### Maximum shift of a host atom and gap between filled and empty levels for sulfur vacancies in crystals that contain sulfur: calculated values

The following table holds calculated values of the maximum shift of a host atom and gap between filled and empty levels for 7 sulfur vacancies in crystals that contain sulfur. The calculations were done with PBEsol in VASP 6.6.1.

| crystal | crystal structure | defect | max. shift of a host atom (Å) | gap between filled and empty levels (eV) |
|---|---|---|---|---|
| ZrS2 | – | S vacancy, sheet, cell of 35 atoms | 0.394 | 0.000 |
| Ba3SnS5 | I4/mcm | S vacancy (6-fold site), cell of 35 atoms | 0.535 | 1.764 |
| Zn5SeS4 | R3m | S vacancy (site 4 of 4), cell of 29 atoms | 0.550 | 1.417 |
| Zr2HfS6 | P-3m1 | S vacancy (next to 3 S and 4 Zr), cell of 35 atoms | 0.640 | 0.000 |
| Cd2SbPS6 | – | S vacancy (3-fold site), sheet, cell of 29 atoms | 0.425 | 1.437 |
| Ge6Te3SeS2 | P1 | S vacancy (site 1 of 2), cell of 23 atoms | 0.747 | 0.000 |
| Zn2SeS | P-4m2 | S vacancy, cell of 31 atoms | 0.592 | 1.911 |

The largest maximum shift of a host atom in the table is found for the S vacancy in Ge6Te3SeS2 (0.747 Å), and the smallest for the S vacancy in ZrS2 (0.394 Å). No clear tendency is found when the maximum shift of a host atom is compared with the gap between filled and empty levels in this set. For the 3 crystals that contain selenium, the mean maximum shift of a host atom is 0.630 Å. For the remaining ones, it is 0.498 Å.